The following table holds the volume per atom and density of 14 crystals that contain lanthanum. The values come from calculations in VASP with LDA. The calculations do not determine the mean atomic mass, which the formula gives.

```
crystal,volume per atom (Å³),mean atomic mass (u),density (g/cm³)
NaLaMnMoO6 (Cm),10.8,41,6.31
LiLaSe3 (cubic perovskite),20.4,77,6.23
LaP (CsCl type),17.1,85,8.27
CaLa (CsCl type),35.8,89,4.15
La3AlP (Pm-3m),32.6,95,4.84
La3AlAs (Pm-3m),34.6,104,4.97
La3SnC (Pm-3m),26.5,109,6.86
La3AlSb (Pm-3m),40.1,113,4.68
La3PbC (Pm-3m),26.9,127,7.87
LaSb (P6_3/mmc),40.6,130,5.32
La3AlBi (Pm-3m),41.9,131,5.17
LaTe (CsCl type),28.4,133,7.80
LaBi (WC type),19.4,174,14.90
LaPb3 (Cu3Au type),28.3,190,11.16
```

Across the table, the density mostly decreases as the volume per atom increases. LaPb3 and NaLaMnMoO6 depart from this tendency. The volume per atom of LaPb3 is larger (28.3 Å³ against 10.8 Å³), but its density is higher (11.16 g/cm³ against 6.31 g/cm³). LaPb3 is denser than NaLaMnMoO6 because its atoms are heavier on average (190 u against 41 u). Its larger volume per atom does not offset this. For the 4 crystals that contain aluminium, the mean density is 4.92 g/cm³. The remaining entries average 7.89 g/cm³. Along La3AlP 4.84 g/cm³, La3AlAs 4.97 g/cm³, La3AlSb 4.68 g/cm³, La3AlBi 5.17 g/cm³, where only one element changes down its group, the density shows no steady trend. The density is highest for LaBi, at 14.90 g/cm³, and lowest for CaLa, at 4.15 g/cm³.